**Calculated band gap, electron affinity and ionisation energy of films that contain silicon**

The table below lists the band gap, electron affinity and ionisation energy of 10 films that contain silicon. I calculate all values with PBEsol in ABINIT 10.8.3.

| crystal | crystal structure | film | band gap (eV) | electron affinity (eV) | ionisation energy (eV) |
|---|---|---|---|---|---|
| SiGeO4(001) | P2_1 | 14.1 Å | 2.90 | 5.20 | 8.097 |
| SiO2(0001) | P3_221 | 9.1 Å | 3.67 | 4.69 | 8.362 |
| Si2SO3(0001) | – | 7 Å, S at the surface | 2.85 | 4.29 | 7.139 |
| Si2SeO3(0001) | – | 7 Å, Se at the surface | 2.32 | 4.14 | 6.462 |
| Si3N4(0001) | P6_3/m | 7.3 Å | 1.91 | 3.91 | 5.817 |
| Si5Sn(010) | Imm2 | 11.9 Å, H-capped | 0.51 | 3.77 | 4.283 |
| TiSiC2(11-20) | R3m | 9.5 Å | 0.76 | 3.54 | 4.293 |
| TiSiN2O(010) | Cc | 8.7 Å | 1.76 | 3.38 | 5.138 |
| ZrSiC2(11-20) | R3m | 8.2 Å | 0.74 | 3.01 | 3.752 |
| LiSi2N3(110) | Cmc2_1 | 9.2 Å | 3.65 | 1.94 | 5.594 |

As a rule, though not a strict one, a crystal with a larger band gap also has a higher ionisation energy. LiSi2N3(110) and Si2SO3(0001) go against this: LiSi2N3(110) has the larger band gap (3.65 eV against 2.85 eV), yet its ionisation energy is lower, 5.594 eV against 7.139 eV. Compare SiO2(0001) and LiSi2N3(110). Their band gap is nearly equal, 3.67 eV against 3.65 eV, yet the ionisation energy is 8.362 eV for the one and 5.594 eV for the other. The band gap is largest for SiO2(0001), at 3.67 eV, and smallest for Si5Sn(010), at 0.51 eV.